## Calculated band gaps: crystals that contain fluorine

For 13 crystals that contain fluorine, we calculated the band gaps with TPSS, using Quantum ESPRESSO 7.5. The results are collected in the table. Note the two steps: the structures were relaxed with r2SCAN, and the properties were calculated afterwards with a different method. Unlike the other columns, the mean atomic mass comes straight from the formula and not from the calculations.

| crystal | band gap (eV) | mean atomic mass (u) |
|---|---|---|
| HgF2 (fluorite) | 1.1 | 79.5 |
| Cs2SiF6 (Fm-3m) | 7.8 | 45.3 |
| Sr2OF2 (Cmmm) | 3.2 | 45.8 |
| BaSrCl2F2 (Imma) | 5.9 | 55.6 |
| BeF2 (P6_222) | 8.9 | 15.7 |
| AlF3 (ReO3 type) | 8.4 | 21.0 |
| NaBF4 (Cmcm) | 8.9 | 18.3 |
| CsCdF3 (cubic perovskite) | 3.7 | 60.5 |
| BeF2 (fluorite) | 6.8 | 15.7 |
| LiF (rock salt) | 9.7 | 13.0 |
| BeF2 (P3_121) | 9.3 | 15.7 |
| KZnCO3F (P-6m2) | 1.8 | 26.2 |
| Cs2NiF6 (Fm-3m) | 1.9 | 48.7 |

The largest band gap in the table belongs to LiF and the smallest band gap to HgF2. In most cases, the crystals whose band gap is larger are those whose mean atomic mass is lower. Not every pair fits. Take BaSrCl2F2 (band gap 5.9 eV, mean atomic mass 55.6 u) and KZnCO3F (band gap 1.8 eV, mean atomic mass 26.2 u): BaSrCl2F2 has the larger band gap, yet its mean atomic mass is higher. A further exception appears when AlF3 is compared with BeF2 (fluorite). The band gap of AlF3 is larger, at 8.4 eV versus 6.8 eV, while the mean atomic mass of AlF3 is higher, at 21.0 u versus 15.7 u.